Calculations with r2SCAN in GPAW 26.7.0 gave the surface energy, ionisation energy, minimum direct gap and electron affinity of 9 films with (001) faces that contain chlorine, which are collected in the table below.

| crystal | crystal structure | film | surface energy (J/m²) | ionisation energy (eV) | minimum direct gap (eV) | electron affinity (eV) |
|---|---|---|---|---|---|---|
| CsClO4(001) | F-43m | 12.1 Å | 0.07 | 7.374 | 6.4 | 1.03 |
| RbCl(001) | rock salt | 10.0 Å | 0.13 | 6.311 | 5.5 | 0.82 |
| InCl(001) | Cmcm | 13.4 Å | 0.14 | 5.165 | 2.0 | 3.21 |
| CsAgCl2(001) | Cmcm | 11.1 Å | 0.17 | 5.684 | 3.3 | 2.40 |
| NaCl(001) | rock salt | 8.4 Å | 0.20 | 7.038 | 5.9 | 1.14 |
| AgCl(001) | rock salt | 5.4 Å | 0.21 | 6.027 | 2.7 | 4.14 |
| BaCl2(001) | Pnma | 14.0 Å | 0.31 | 6.964 | 5.8 | 1.21 |
| CdCl2(001) | Pnnm | 9.7 Å | 0.39 | 7.669 | 3.1 | 4.60 |
| CaCl2(001) | Pnnm | 8.2 Å | 0.42 | 7.469 | 5.9 | 1.58 |

A smaller minimum direct gap was usually found in the crystals whose electron affinity was larger. One exception was CaCl2(001), whose electron affinity of 1.58 eV was larger than the 0.82 eV of RbCl(001), while its minimum direct gap, 5.9 eV, was larger than that of RbCl(001), 5.5 eV.

A further exception was CdCl2(001): its electron affinity of 4.60 eV was larger than that of InCl(001) (3.21 eV), yet its minimum direct gap (3.1 eV) was larger than the 2.0 eV found for InCl(001). The electron affinity ranged from 0.82 eV for RbCl(001) to 4.60 eV for CdCl2(001).